Crystals of space group P6_3/mmc compared by density and volume per atom

This table covers 13 crystals of space group P6_3/mmc. Their density and volume per atom were calculated in UPET 0.3.1 at the PET-MAD-S 1.6+D3(BJ) level. The mean atomic mass is not a calculated result but follows from the formula.

| crystal | mean atomic mass (u) | density (g/cm³) | volume per atom (Å³) |
|---|---|---|---|
| Ge | 72.6 | 5.3 | 22.67 |
| BiF3 | 66.5 | 8.6 | 12.78 |
| InSe | 96.9 | 5.5 | 29.44 |
| SbF5 | 36.1 | 3.8 | 15.98 |
| CaGa2P2 | 48.3 | 3.9 | 20.57 |
| LiO | 11.5 | 2.5 | 7.68 |
| SrIn2P2 | 75.8 | 4.9 | 25.96 |
| AlN | 20.5 | 3.5 | 9.69 |
| InS | 73.4 | 4.6 | 26.35 |
| GaInO2 | 54.1 | 7.2 | 12.55 |
| ScN | 29.5 | 3.7 | 13.16 |
| CsHgSb | 151.8 | 6.3 | 39.71 |
| C | 12.0 | 3.6 | 5.62 |

Broadly, a higher mean atomic mass goes with a larger volume per atom in this set. Compare BiF3 and SbF5: BiF3 has the higher mean atomic mass, 66.5 u against 36.1 u, yet its volume per atom of 12.78 Å³ is smaller than the 15.98 Å³ found for SbF5. Another exception is GaInO2. Compared with ScN, it has a higher mean atomic mass, 54.1 u against 29.5 u, yet a volume per atom that is smaller, 12.55 Å³ against 13.16 Å³. Of all entries, CsHgSb has the largest volume per atom, at 39.71 Å³, and C the smallest, at 5.62 Å³.